# The electronic permittivity and density of crystals of space group C2 that contain sulfur

Using the unnamed code and r2SCAN, we calculated the electronic permittivity and density for 7 crystals of space group C2 that contain sulfur, and the table shows the results.

| crystal | electronic relative permittivity | density (g/cm³) |
|---|---|---|
| Li2Al2SeS3 | 4.15 | 2.4 |
| Li2In2SeS3 | 4.81 | 3.7 |
| Ge3SnS8 | 5.25 | 3.2 |
| Al2Ag2SeS3 | 5.47 | 4.2 |
| GaPSe2S2 | 5.74 | 3.6 |
| Al2Au2SeS3 | 6.46 | 5.9 |
| GaAg2BSe2S2 | 7.32 | 5.3 |

Here electronic permittivity and density go hand in hand. Where the electronic permittivity is higher, the density is usually higher too. Not every crystal fits. Ge3SnS8 has an electronic permittivity of 5.25 and Li2In2SeS3 one of 4.81, so the electronic permittivity of Ge3SnS8 is higher. Yet the density of Ge3SnS8 is lower: 3.2 g/cm³ against 3.7 g/cm³.